Table of minimum direct gap, ionisation energy and electron affinity, calculated with PBEsol in GPAW with local orbitals, covering 8 films with (11-20) faces. Structures were relaxed beforehand with r2SCAN.

```
crystal	crystal structure	film	minimum direct gap (eV)	ionisation energy (eV)	electron affinity (eV)
SiGeSn2(11-20)	P3m1	8.4 Å, H-capped	1.097	4.4	3.432
Pb3Se2S(11-20)	P-3m1	8.5 Å	1.228	4.5	3.357
Ge5C(11-20)	P3m1	3.8 Å	0.712	4.6	4.233
Li2HCl(11-20)	R-3m	5.0 Å	3.314	4.8	1.483
SiGe(11-20)	wurtzite	5.9 Å, H-capped	2.627	5.0	2.715
ZnHgTeSe(11-20)	P3m1	8.6 Å	1.137	5.5	4.318
YTeCl(11-20)	P6_3mc	4.2 Å	1.844	5.6	3.754
MgHgSe2(11-20)	R3m	10.7 Å	1.117	5.7	4.578
```

Most crystals with a larger minimum direct gap have a smaller electron affinity, but the trend is not strict. The trend fails for ZnHgTeSe(11-20) and SiGeSn2(11-20). Although the minimum direct gap of ZnHgTeSe(11-20) is larger (1.137 eV, against 1.097 eV), its electron affinity is larger, at 4.318 eV against 3.432 eV. MgHgSe2(11-20) and Ge5C(11-20) also go against the trend. MgHgSe2(11-20) has the larger minimum direct gap (1.117 eV against 0.712 eV), yet its electron affinity is larger (4.578 eV against 4.233 eV). Range of minimum direct gap: from 0.712 eV for Ge5C(11-20) up to 3.314 eV for Li2HCl(11-20). Split by whether they contain selenium: 3 crystals do, with a mean minimum direct gap of 1.161 eV, and the rest average 1.919 eV.